**Calculated mean nearest-neighbour distance, Poisson's ratio, minimum optical phonon frequency and transverse speed of sound of crystals of space group P3m1**

Consider 8 crystals of space group P3m1. For each of them, mean nearest-neighbour distance, Poisson's ratio, minimum optical phonon frequency and transverse speed of sound were calculated with PET-OMat-S, using UPET, and the results are collected in the table.

| crystal | mean nearest-neighbour distance (Å) | Poisson's ratio | min. optical phonon at Γ (cm⁻¹) | transverse speed of sound (km/s) |
|---|---|---|---|---|
| TiCrN | 1.998 | 0.302 | 192.8 | 3.91 |
| MnCoNi2 | 2.457 | 0.247 | 106.7 | 3.16 |
| VGaSnC | 2.099 | 0.343 | 69.0 | 2.29 |
| CoNiSn | 2.527 | 0.404 | 58.1 | 1.79 |
| Mn2TeS | 2.504 | 0.365 | 41.1 | 1.53 |
| Cd2AsCl | 2.649 | 0.348 | 28.7 | 1.34 |
| CoCuPdSn | 2.466 | 0.441 | 97.5 | 1.19 |
| AuSnBi | 2.837 | 0.419 | 74.2 | 0.83 |

If the rows are compared pairwise, the one with the higher Poisson's ratio usually has the lower transverse speed of sound. CoNiSn runs against this trend. Its Poisson's ratio is higher than that of Cd2AsCl (0.404 against 0.348), yet its transverse speed of sound is higher (1.79 km/s against 1.34 km/s).